## Calculated formation energy and Poisson's ratio of crystals that contain tungsten

Calculated with MACE-MPA-0 in MACE, the formation energy and Poisson's ratio of 15 crystals that contain tungsten are collected in the table below.

```
crystal,formation energy (eV/atom),Poisson's ratio
ZrWS4 (I-4),-0.658,0.4127
Co4WMo3 (P-6m2),0.226,0.4028
TiNiWMo (F-43m),-0.071,0.3665
Ta2CoW (Heusler),-0.065,0.3475
NiIrW2 (Pmm2),-0.111,0.3310
TiWC2 (Pmm2),-0.255,0.3239
TiAl4W (Amm2),-0.221,0.3208
HfW2MoN4 (P-3m1),-0.500,0.3005
Cr3WN4 (P-6m2),-0.429,0.2953
Co3Ni3PtW (P-4m2),-0.054,0.2808
Ta6WB7 (C2/m),-0.618,0.2408
VWB4 (Pmma),-0.430,0.2371
TaW3Si4Ge4 (Cm),-0.168,0.2238
WSiGe (I4mm),-0.134,0.2159
VW2Si4Ge2 (Cm),-0.268,0.2094
```

Among these crystals, Co4WMo3 has the highest formation energy, at 0.226 eV/atom, while ZrWS4 has the lowest, at -0.658 eV/atom. In this table, the formation energy and the Poisson's ratio show no clear relation. On average, the formation energy is 0.036 eV/atom for the 3 crystals that contain cobalt and -0.322 eV/atom for the rest.